Table of minimum direct gaps for crystals of two elements

The minimum direct gaps given here for 13 crystals of two elements came from HSE06 calculations run in VASP 6.6.1. Relaxed structures were taken from prior r2SCAN calculations. The column of mean atomic mass was derived from the chemical formula alone and was not calculated.

```
crystal    structure  mean atomic mass (u)  minimum direct gap (eV)
ZrS2        fluorite                    52                      0.7
SiSn            Imm2                    73                      0.7
PtO         P4_2/mmc                   106                      0.9
PdP2            Pa-3                    56                      1.1
SnTe     zinc blende                   123                      1.1
Sn3N4         P6_3/m                    59                      1.4
SnSe2         C222_1                    92                      1.9
CuCl     zinc blende                    49                      2.4
CdO2            Pa-3                    48                      3.2
CeO2        fluorite                    57                      3.7
GeO2          P3_121                    35                      5.5
Sc2O3           Ia-3                    28                      5.7
SiO2          P3_221                    20                      8.1
```

The 6 crystals that contain oxygen had a mean minimum direct gap of 4.5 eV, the others one of 1.3 eV. In most pairs of crystals, the one with the larger minimum direct gap had the lower mean atomic mass. An example that did not follow was SnSe2 against ZrS2. The minimum direct gap was 1.9 eV for SnSe2 and 0.7 eV for ZrS2, yet the mean atomic mass of SnSe2 (92 u) was higher than that of ZrS2 (52 u). Likewise, SnTe had a larger minimum direct gap than SiSn, 1.1 eV compared with 0.7 eV. Its mean atomic mass, at 123 u, was nevertheless higher than the 73 u recorded for SiSn.